Here are 8 films with (100) faces that contain oxygen, each with its electron affinity, ionisation energy, mean nearest-neighbour distance and surface energy. None of these numbers is measured. They come from r2SCAN+D4 calculations that I ran in the unnamed plane-wave code.

| crystal | crystal structure | film | electron affinity (eV) | ionisation energy (eV) | mean nearest-neighbour distance (Å) | surface energy (J/m²) |
|---|---|---|---|---|---|---|
| LaBiTeO2(100) | I4mm | 6.1 Å | 4.2 | 4.6 | 2.45 | 1.072 |
| ThSiO4(100) | I4_1/amd | 10.7 Å | 2.2 | 7.1 | 1.74 | 1.042 |
| SrCu2O3(100) | Pmmn | 8.0 Å | 4.2 | 4.3 | 1.98 | 1.090 |
| KAg2AsO4(100) | I-42m | 8.8 Å | 4.4 | 5.5 | 1.96 | 0.516 |
| Zn2GaNO2(100) | Cmc2_1 | 14.4 Å | 4.0 | 5.7 | 1.91 | 1.142 |
| Ba2Cu2O3(100) | C2/m | 12.9 Å | 1.4 | 3.5 | 1.98 | 0.621 |
| MgZn4O5(100) | C2/m | 4.3 Å | 4.9 | 5.0 | 1.87 | 2.385 |
| Ba2Sr2P2O(100) | I4/mmm | 12.1 Å | 2.1 | 2.2 | 2.76 | 0.909 |

I see a general tendency for the mean nearest-neighbour distance to be smaller when the ionisation energy is higher. It is a tendency, not a law. The rule does not hold for LaBiTeO2(100) compared with Ba2Cu2O3(100). Its ionisation energy is higher (4.6 eV versus 3.5 eV), but its mean nearest-neighbour distance is larger (2.45 Å versus 1.98 Å). If I sort the table by ionisation energy, ThSiO4(100) comes out on top at 7.1 eV and Ba2Sr2P2O(100) at the bottom at 2.2 eV.